### Computed minimum optical phonon frequency, Debye temperature, Young's modulus and linear thermal expansion coefficient at 300 K for crystals of space group P6_3/mmc

The following table summarizes the minimum optical phonon frequency, Debye temperature, Young's modulus and linear thermal expansion coefficient at 300 K calculated for 10 crystals of space group P6_3/mmc, where every calculation used PET-OMAD-S in UPET.

| crystal | min. optical phonon at Γ (cm⁻¹) | elastic Debye temperature (K) | Young's modulus (GPa) | linear thermal expansion at 300 K (×10⁻⁶/K) |
|---|---|---|---|---|
| TiBeSi | 245.8 | 656.2 | 199 | 7.8 |
| NaNbS2 | 51.7 | 423.3 | 120 | 12.1 |
| Li3Sb | 51.8 | 335.5 | 55 | 32.6 |
| K3Sb | 35.3 | 157.5 | 16 | 42.9 |
| BaLiSb | 62.4 | 231.9 | 56 | 19.3 |
| Au | 28.1 | 139.9 | 62 | 16.3 |
| LiNbO2 | 68.6 | 666.8 | 259 | 12.9 |
| Cu | 77.4 | 355.7 | 143 | 15.6 |
| KNbS2 | 51.7 | 382.5 | 102 | 11.1 |
| Na3Sb | 45.6 | 232.0 | 31 | 27.5 |

The linear thermal expansion coefficient at 300 K is largest for K3Sb (42.9 ×10⁻⁶/K) and smallest for TiBeSi (7.8 ×10⁻⁶/K). In general, a larger linear thermal expansion coefficient at 300 K goes along with a lower Young's modulus in this set.

Not all pairs follow the trend. For LiNbO2, the linear thermal expansion coefficient at 300 K is larger than for KNbS2 (12.9 ×10⁻⁶/K against 11.1 ×10⁻⁶/K), while the Young's modulus of LiNbO2 (259 GPa) is higher than that of KNbS2 (102 GPa). In the series Li3Sb 32.6 ×10⁻⁶/K, Na3Sb 27.5 ×10⁻⁶/K, K3Sb 42.9 ×10⁻⁶/K, in which a single element is replaced by the next one down its group, the linear thermal expansion coefficient at 300 K does not change monotonically.